# Crystals that contain indium: formation energies

Here are 19 crystals that contain indium. The columns show formation energies. These are calculated values. The method is PBE, and the program is Quantum ESPRESSO 7.5. The atomic mass values are not results of the calculations. They follow from the composition in the formula.

| crystal | structure | mean atomic mass (u) | formation energy (eV/atom) |
|---|---|---|---|
| In4Te3S | Cmmm | 109 | -0.31 |
| In2Ag9Au | Cmmm | 116 | -0.04 |
| Ga7InAs7P | Cm | 72 | -0.32 |
| InAuSn2 | Heusler | 137 | 0.05 |
| Al3InNi2Cu2 | I4mm | 55 | -0.29 |
| In2Au2Bi | P3m1 | 167 | -0.12 |
| Ga5In2As7 | R3m | 79 | -0.29 |
| ZnIn2O4 | R3m | 51 | -1.46 |
| In8As3P5 | Pm | 81 | -0.23 |
| AlIn2SbAs2 | Cm | 88 | -0.24 |
| Ga2InAs2P | Imm2 | 73 | -0.32 |
| YZnIn | Imma | 90 | -0.37 |
| Al3InAs2N2 | P3m1 | 47 | -0.34 |
| ScAl6InN8 | R-3m | 27 | -1.01 |
| In2Si2O7 | C2/m | 36 | -2.24 |
| GaIn5As4N2 | P1 | 81 | -0.08 |
| LiMg6InO8 | P4/mmm | 25 | -2.40 |
| Sr2Al3InS8 | Pm | 45 | -1.36 |
| Lu2AlGaIn2N6 | Pm | 63 | -0.64 |

A higher mean atomic mass mostly goes with a higher formation energy. The link is not strict. Not every pair fits. YZnIn has the higher mean atomic mass, 90 u compared with 55 u for Al3InNi2Cu2. Its formation energy, -0.37 eV/atom, is lower than the -0.29 eV/atom of Al3InNi2Cu2. In4Te3S and In8As3P5 break the tendency too. In4Te3S has the higher mean atomic mass, with 109 u against 81 u. Yet its formation energy is lower. It is -0.31 eV/atom, against -0.23 eV/atom for In8As3P5.